For 10 crystals of space group I4/mmm, the table lists mean nearest-neighbour distance and electron mean free path at 300 K. These are calculated values, obtained with PBEsol in the unnamed code.

| crystal | mean nearest-neighbour distance (Å) | electron mean free path at 300 K (nm) |
|---|---|---|
| Ag3Sn | 2.95 | 12.6 |
| VMo2 | 2.65 | 16.4 |
| VSi2 | 2.54 | 11.4 |
| Ti3MoC4 | 2.14 | 5.2 |
| Ti3VC4 | 2.11 | 5.4 |
| Cu3Au | 2.63 | 33.0 |
| ZrAu2 | 2.88 | 6.6 |
| YNi2B2C | 1.85 | 4.3 |
| LaNi2P2 | 2.44 | 7.9 |
| LaNi2Si2 | 2.49 | 5.4 |

- The electron mean free path at 300 K ranges from 4.3 nm for YNi2B2C up to 33.0 nm for Cu3Au.
- On the whole, crystals with a larger mean nearest-neighbour distance also have a longer electron mean free path at 300 K, though not without exceptions.
- There are exceptions, such as Ag3Sn compared with Cu3Au. The mean nearest-neighbour distance is larger for Ag3Sn, at 2.95 Å rather than 2.63 Å, and yet the electron mean free path at 300 K is shorter, at 12.6 nm rather than 33.0 nm.
- The mean nearest-neighbour distance hardly differs between VMo2 (2.65 Å) and Cu3Au (2.63 Å), whereas the electron mean free path at 300 K does: 16.4 nm for VMo2, 33.0 nm for Cu3Au.